**Calculated density, elastic constant C11, elastic constant C12 and Young's modulus for crystals that contain sulfur**

Using SIESTA with AM05, I calculated the density, elastic constant C11, elastic constant C12 and Young's modulus of 6 crystals that contain sulfur, as listed below.

| crystal | density (g/cm³) | C11 (GPa) | C12 (GPa) | Young's modulus (GPa) |
|---|---|---|---|---|
| LaS (rock salt) | 5.7 | 215.3 | 24 | 112 |
| Cu2PbS2 (I4/mmm) | 7.6 | 130.5 | 50 | 75 |
| CdS (wurtzite) | 4.7 | 81.4 | 48 | 46 |
| CdCuS2 (P3m1) | 4.8 | 82.2 | 54 | 41 |
| BaCu2S2 (I4/mmm) | 5.9 | 142.8 | 32 | 97 |
| ReTeS (F-43m) | 9.0 | 131.3 | 50 | 114 |

Of all the crystals in the table, ReTeS came out with the highest density, 9.0 g/cm³, while CdS came out with the lowest density, 4.7 g/cm³. Crystals with a higher Young's modulus mostly had a higher density as well.

LaS and Cu2PbS2 did not fit this. The Young's modulus of LaS was higher (112 GPa against 75 GPa), but its density was lower, 5.7 g/cm³ against 7.6 g/cm³. With almost equal Young's modulus, 112 GPa for LaS and 114 GPa for ReTeS, the two still differed clearly in density, 5.7 g/cm³ against 9.0 g/cm³.